Table 1 lists the maximum zone-centre phonon frequency without LO shift, mean nearest-neighbour distance and bulk modulus of 11 crystals of three elements, calculated at the Stillinger-Weber level with LAMMPS 22 Jul 2025.

<table>
<tr><th>crystal</th><th>structure</th><th>max. phonon at Γ, no LO shift (cm⁻¹)</th><th>mean nearest-neighbour distance (Å)</th><th>bulk modulus (GPa)</th></tr>
<tr><td>Zn5HgS6</td><td>Pm</td><td>466.32</td><td>2.3555</td><td>83.0</td></tr>
<tr><td>Zn5Te2S3</td><td>C2</td><td>439.36</td><td>2.4259</td><td>88.3</td></tr>
<tr><td>Zn4TeSe3</td><td>Cm</td><td>326.78</td><td>2.4814</td><td>73.5</td></tr>
<tr><td>ZnCdSe2</td><td>P3m1</td><td>317.88</td><td>2.4941</td><td>60.2</td></tr>
<tr><td>ZnHg3Se4</td><td>P3m1</td><td>311.00</td><td>2.5577</td><td>55.4</td></tr>
<tr><td>Hg4Se3S</td><td>Pm</td><td>331.95</td><td>2.5856</td><td>55.4</td></tr>
<tr><td>Cd5TeSe4</td><td>I-4m2</td><td>255.96</td><td>2.6436</td><td>50.4</td></tr>
<tr><td>Hg3TeSe2</td><td>P3m1</td><td>210.93</td><td>2.6589</td><td>47.5</td></tr>
<tr><td>Cd5Te4Se</td><td>Imm2</td><td>232.57</td><td>2.7324</td><td>44.4</td></tr>
<tr><td>HgCdTe2</td><td>P3m1</td><td>198.08</td><td>2.7995</td><td>42.4</td></tr>
<tr><td>Cd4HgTe5</td><td>Imm2</td><td>201.74</td><td>2.8020</td><td>42.6</td></tr>
</table>

- Crystals with a larger mean nearest-neighbour distance tend to have a lower bulk modulus.
- For Zn5Te2S3 and Zn5HgS6, the trend does not hold: the mean nearest-neighbour distance is 2.4259 Å for Zn5Te2S3 and 2.3555 Å for Zn5HgS6, whereas the bulk modulus is 88.3 GPa and 83.0 GPa, respectively, so the bulk modulus of Zn5Te2S3 is higher.
- Of all entries, Zn5Te2S3 has the highest bulk modulus (88.3 GPa) and HgCdTe2 the lowest (42.4 GPa).